### Crystals of space group C2/c and their volume per atom and formation energy

This section treats 9 crystals of space group C2/c. The table gives their volume per atom and formation energy, each computed with PBE in VASP.

| crystal | volume per atom (Å³) | formation energy (eV/atom) |
|---|---|---|
| Na2NdMnP2 | 23.6 | -0.50 |
| BaNi4Sb6 | 22.5 | -0.29 |
| Ca2GaCo2 | 19.4 | -0.11 |
| Ni2MoP12 | 14.9 | -0.25 |
| Ru2Mo | 14.4 | 0.00 |
| DyNi2B2 | 12.1 | -0.56 |
| HfTaVC3 | 11.0 | -0.66 |
| HfNb3N4 | 10.9 | -1.29 |
| Sc2AlN3 | 10.6 | -1.58 |

Among these crystals, Na2NdMnP2 has the largest volume per atom, 23.6 Å³, and Sc2AlN3 the smallest, 10.6 Å³. On the whole, the volume per atom grows with the formation energy, although the trend admits exceptions. Ru2Mo and Na2NdMnP2 depart from the trend. With a formation energy of 0.00 eV/atom, Ru2Mo exceeds Na2NdMnP2 (-0.50 eV/atom), yet the volume per atom of Ru2Mo, 14.4 Å³, is smaller than that of Na2NdMnP2, 23.6 Å³.

As a rule, PBE yields slightly larger volumes than measurement and therefore slightly smaller densities.